A survey of films with (001) faces that contain sulfur: computed electron affinity, ionisation energy and band gap

The following table reports calculated values of the electron affinity, ionisation energy and band gap for 8 films with (001) faces that contain sulfur, obtained at the HSE06 level in VASP 6.6.1. The geometries entering these calculations stem from an earlier relaxation with PBEsol.

```
crystal,crystal structure,film,electron affinity (eV),ionisation energy (eV),band gap (eV)
EuPb2S3(001),–,"9 Å, Pb at the surface",2.96,3.847,0.9
PbS(001),rock salt,14.8 Å,3.36,4.599,1.2
Pb3SeS2(001),Immm,12.7 Å,3.32,4.817,1.5
Os3Se4S2(001),–,"9 Å, S at the surface",4.53,5.375,0.8
InS(001),Pnnm,5.9 Å,4.60,5.887,1.3
TaCuS3(001),Pnma,5.8 Å,4.80,6.098,1.3
SnS2(001),Fd-3m,7.8 Å,4.65,6.586,1.9
Ti2SO3(001),–,"9 Å, S at the surface",4.70,7.880,3.2
```

- Taken together, the entries show the ionisation energy growing with the band gap in most cases, so that a larger band gap mostly goes with a higher ionisation energy.
- One pair that goes against it is PbS(001) and Os3Se4S2(001). Although PbS(001) has the larger band gap, 1.2 eV compared with 0.8 eV, its ionisation energy of 4.599 eV is lower than the 5.375 eV of Os3Se4S2(001).
- The band gap spans the range from 0.8 eV for Os3Se4S2(001) to 3.2 eV for Ti2SO3(001).